This table covers 11 point defects in crystals that contain silicon. Listed are density of states near the Fermi level and defect formation energy, calculated at the r2SCAN level with GPAW.

```
crystal    crystal structure                                                            defect  DOS within 0.4 eV of the Fermi level (states/eV per atom)  defect formation energy (eV)
W2MoSi6                 C2/m         Si vacancy (next to 2 Mo, 5 Si and 3 W), cell of 26 atoms                                                       0.33                          2.80
Si5C                   P-6m2                                Si-on-C antisite, cell of 36 atoms                                                       0.09                         −2.05
WMoSi2Ge2               P4mm  Ge-on-Si antisite (next to 5 Ge, 4 Mo and 1 W), cell of 24 atoms                                                       0.15                          0.51
Co3NiSi8               Pm-3m                               Si-on-Co antisite, cell of 24 atoms                                                       0.22                          3.11
WMoSi4                  Cmmm                                      Mo vacancy, cell of 35 atoms                                                       0.12                          3.87
WSiC2                   P3m1                         C vacancy (next to 4 W), cell of 31 atoms                                                       0.27                          0.15
TiIrSi2               Pmc2_1                                      Ir vacancy, cell of 31 atoms                                                       0.51                          1.72
Si5Ge2C3                 R3m                 Ge-on-Si antisite (site 1 of 5), cell of 30 atoms                                                       0.16                          0.56
Ta3NbSiC3               Immm                                      Si vacancy, cell of 31 atoms                                                       0.37                         −3.18
FePdSi4                 R-3m                               Pd-on-Fe antisite, cell of 24 atoms                                                       0.28                          0.39
CoNi2Si6              I4/mmm                               Si-on-Co antisite, cell of 36 atoms                                                       0.24                          4.34
```

Defect formation energy is highest for the Si-on-Co antisite in CoNi2Si6 (4.34 eV) and lowest for the Si vacancy in Ta3NbSiC3 (−3.18 eV). Knowing density of states near the Fermi level gives no clear indication of defect formation energy for these crystals. Of the crystals, 4 contain carbon. Their defect formation energy averages −1.13 eV, against 2.39 eV for the remainder.

Only neutral defects are considered. The atoms involved are exchanged with the pure elements.